The following table holds net spin moment per atom, degree of spin polarisation near the Fermi level and Fermi velocity of 8 crystals of space group P4/mmm, as computed with PW91 in GPAW. We take structures that were relaxed beforehand with PBEsol, not with the method of these calculations. The column of mean atomic mass comes from the chemical formula alone.

\begin{tabular}{lrrrr}
\hline
crystal & net moment per atom (μB) & degree of spin polarisation (\%) & mean Fermi velocity (×10⁵ m/s) & mean atomic mass (u) \\
\hline
ZrCrN2 & 0.71 & 15.27 & 5.84 & 42.81 \\
ZrRuN2 & 0.11 & 29.83 & 3.25 & 55.08 \\
MnFe3 & 1.77 & 39.82 & 2.54 & 55.62 \\
Zn2CrFe & 1.27 & 31.34 & 2.53 & 59.65 \\
NbZn2Fe & 0.60 & 14.88 & 4.21 & 69.88 \\
Fe3Pt & 2.09 & 53.19 & 2.51 & 90.65 \\
Zn2FeW & 0.65 & 2.22 & 4.64 & 92.61 \\
FePt & 1.60 & 35.85 & 5.29 & 125.46 \\
\hline
\end{tabular}

The table shows the net spin moment per atom mostly following the degree of spin polarisation near the Fermi level: higher degree of spin polarisation near the Fermi level, larger net spin moment per atom. ZrRuN2 and Zn2FeW do not fit the tendency. With the higher degree of spin polarisation near the Fermi level (29.83 % against 2.22 %), ZrRuN2 still has the smaller net spin moment per atom (0.11 μB against 0.65 μB). For the 3 entries that contain zinc, the mean degree of spin polarisation near the Fermi level comes to 16.15 %. The other entries give 34.79 %.